Computed mean nearest-neighbour distance and Fermi velocity for crystals of three elements

Calculations with PBEsol, performed in VASP 6.6.1, provide the mean nearest-neighbour distance and Fermi velocity of the 10 crystals of three elements shown below.

```
crystal                mean nearest-neighbour distance (Å)  mean Fermi velocity (×10⁵ m/s)
NbNiSi (half-Heusler)                               2.4362                            3.12
AlInAs2 (P-3m1)                                     2.6897                            6.65
Zn2NF (R3m)                                         1.9618                            2.62
Mg2CoAg (P4/mmm)                                    2.6661                            4.19
AlAuO2 (R3m)                                        1.8902                            1.00
BeGaCo2 (Heusler)                                   2.3565                            4.13
LiAg2Bi (Heusler)                                   2.9446                            7.76
Rh2WMo (P4/mmm)                                     2.7207                            7.15
Al2CoAg (P4mm)                                      2.4948                            4.44
AlCoRh (Pmmm)                                       2.4734                            3.86
```

A larger mean nearest-neighbour distance tends to go with a higher Fermi velocity, although the relation is not strict. Against this tendency, the Fermi velocity of NbNiSi is lower than that of BeGaCo2, 3.12 ×10⁵ m/s as opposed to 4.13 ×10⁵ m/s, even though NbNiSi has the larger mean nearest-neighbour distance of the two (2.4362 Å as opposed to 2.3565 Å). Among these crystals, LiAg2Bi shows the largest mean nearest-neighbour distance (2.9446 Å), while AlAuO2 shows the smallest (1.8902 Å).